Calculations with the unnamed code at the PBE level have now been completed for 11 films that contain germanium, and the table gives their minimum direct gap, ionisation energy and mean nearest-neighbour distance.

```
crystal              crystal structure                    film  minimum direct gap (eV)  ionisation energy (eV)  mean nearest-neighbour distance (Å)
HfGeO4(001)                     I4_1/a                  10.6 Å                      3.7                     7.5                                1.850
MgGeO3(0001)                       R-3                  18.6 Å                      3.7                     5.8                                1.918
Sr3Ge2PbCl12(11-20)                  –  8 Å, Ge at the surface                      3.3                     6.4                                2.860
GeSnO4(001)                     P2_1/c                   7.7 Å                      1.2                     7.2                                1.866
MgGeN2(11-20)                     P3m1                   6.5 Å                      1.0                     5.1                                1.862
SnGeSiC(11-20)                     R3m                   3.8 Å                      0.9                     4.9                                2.016
CaMgGe(110)               half-Heusler                   4.8 Å                      0.7                     3.3                                2.804
Cu2GeSe3(100)                     Imm2                   4.0 Å                      0.6                     4.8                                2.346
Si2GeC(100)                     Pmn2_1                  10.0 Å                      0.6                     4.8                                2.006
AuGe2SbTe5(11-20)                 P3m1                   8.6 Å                      0.4                     4.7                                2.728
Cu2GeS3(010)                        Cc                  17.0 Å                      0.3                     5.0                                2.263
```

With some exceptions, the crystals whose minimum direct gap is larger also show a higher ionisation energy. The trend does not hold for CaMgGe(110) and Cu2GeS3(010). Although CaMgGe(110) has the larger minimum direct gap (0.7 eV against 0.3 eV), its ionisation energy is lower: 3.3 eV against 5.0 eV. Taking the 3 crystals that contain oxygen separately, their mean minimum direct gap is 2.9 eV, and that of the others 1.0 eV.